Point defects in crystals that contain lead compared by maximum gap near the Fermi level and maximum atomic spin moment

Collected below are 9 point defects in crystals that contain lead and their maximum gap near the Fermi level and maximum atomic spin moment, each value the result of an r2SCAN calculation in VASP. The atoms sit where a prior relaxation with PBEsol placed them.

| crystal | crystal structure | defect | max. gap near the Fermi level (eV) | max. spin moment of an atom (μB) |
|---|---|---|---|---|
| PbF2 | Immm | Cu-doped, +1.6% biaxial strain in the (110) plane, cell of 24 atoms | 2.79 | 0.78 |
| PbI2 | – | Bi-doped, sheet, cell of 36 atoms | 2.46 | 0.40 |
| ZrTi2Pb3O9 | Pm | Nb-doped, cell of 30 atoms | 2.25 | 0.27 |
| ZrTiPb2O6 | P4mm | 8.33% N | 1.90 | 0.52 |
| RbPb2I5 | I4/mcm | 10% Se | 1.75 | 0.48 |
| Sc2SnPbO6 | R3 | Ti-doped, cell of 30 atoms | 0.93 | 0.39 |
| MgPbO3 | R3c | 25% Ag | 0.74 | 0.47 |
| GePbC2 | P-4m2 | H interstitial, cell of 33 atoms | 0.30 | 0.23 |
| Pb4SeS3 | R-3m | Se vacancy, cell of 31 atoms | 0.25 | 0.00 |

Cu-doped PbF2 tops the list for maximum gap near the Fermi level with 2.79 eV, while the Se vacancy in Pb4SeS3 comes last with 0.25 eV. Where the maximum gap near the Fermi level is larger, the maximum atomic spin moment is mostly larger too. The tendency has exceptions, among them Nb-doped ZrTi2Pb3O9 and MgPbO3 with 25% Ag. Although the maximum gap near the Fermi level of Nb-doped ZrTi2Pb3O9 is larger, at 2.25 eV against 0.74 eV, its maximum atomic spin moment is smaller: 0.27 μB against 0.47 μB.